Computed values: mean nearest-neighbour distance, formation energy and density of states near the Fermi level of crystals that contain platinum

The table lists 9 crystals that contain platinum with their mean nearest-neighbour distance, formation energy and density of states near the Fermi level. All values were calculated with AM05 in SIESTA 5.4.2.

| crystal | structure | mean nearest-neighbour distance (Å) | formation energy (eV/atom) | DOS within 0.2 eV of the Fermi level (states/eV per atom) |
|---|---|---|---|---|
| Cu2Pt | P-3m1 | 2.5398 | -0.0780 | 0.348 |
| Ga3Pt2 | P-3m1 | 2.5327 | -0.6040 | 0.222 |
| Mg2PtSn | P6_3/mmc | 2.7133 | -0.5154 | 0.205 |
| PtSi | Pnma | 2.4340 | -0.7002 | 0.233 |
| PdPtSiGe | P2_1/m | 2.4580 | -0.5786 | 0.264 |
| CoPt3SiGe3 | Pm | 2.4122 | -0.4727 | 0.312 |
| MgGa3Pt | I4mm | 2.5939 | -0.3884 | 0.330 |
| CoPtSiGe | P2_1/m | 2.3450 | -0.5586 | 0.230 |
| FePt | CsCl type | 2.6102 | -0.0115 | 1.497 |

Here density of states near the Fermi level and formation energy mostly rise together. A higher density of states near the Fermi level usually comes with a higher formation energy. PtSi and Mg2PtSn break the pattern. With 0.233 states/eV per atom against 0.205 states/eV per atom, PtSi has the higher density of states near the Fermi level. Its formation energy of -0.7002 eV/atom is lower than the -0.5154 eV/atom of Mg2PtSn. FePt has the highest density of states near the Fermi level in the table, at 1.497 states/eV per atom. Mg2PtSn has the lowest density of states near the Fermi level, at 0.205 states/eV per atom.